Results for crystals that contain rubidium: formation energy, minimum optical phonon frequency and band gap

For 6 crystals that contain rubidium, the table gives the formation energy, minimum optical phonon frequency and band gap, all calculated in the unnamed code at the r2SCAN+rVV10 level.

```
crystal             formation energy (eV/atom)  min. optical phonon at Γ (cm⁻¹)  band gap (eV)
RbPb2AsBr2 (P-6m2)                      -1.039                               40            0.4
Rb2NiTe2 (Immm)                         -0.789                               44            0.7
RbKAl2H8 (Cmmm)                         -0.255                               40            3.0
RbKAl2Cl8 (Cmmm)                        -1.932                              -65            4.4
RbKAl2Br8 (Cmmm)                        -1.587                              -44            2.9
RbKAl2F8 (Cmmm)                         -3.692                              -37            8.2
```

At 44 cm⁻¹, the minimum optical phonon frequency of Rb2NiTe2 is the highest minimum optical phonon frequency here. The lowest minimum optical phonon frequency is that of RbKAl2Cl8, at -65 cm⁻¹. On the whole, a higher formation energy goes along with a higher minimum optical phonon frequency in this table. Compare RbKAl2H8 with Rb2NiTe2. Although the formation energy of RbKAl2H8 is higher (-0.255 eV/atom against -0.789 eV/atom), its minimum optical phonon frequency is lower, at 40 cm⁻¹ against 44 cm⁻¹. Heads-up on the phonon frequencies: negative entries mark imaginary frequencies, which show that the structure is unstable in this form.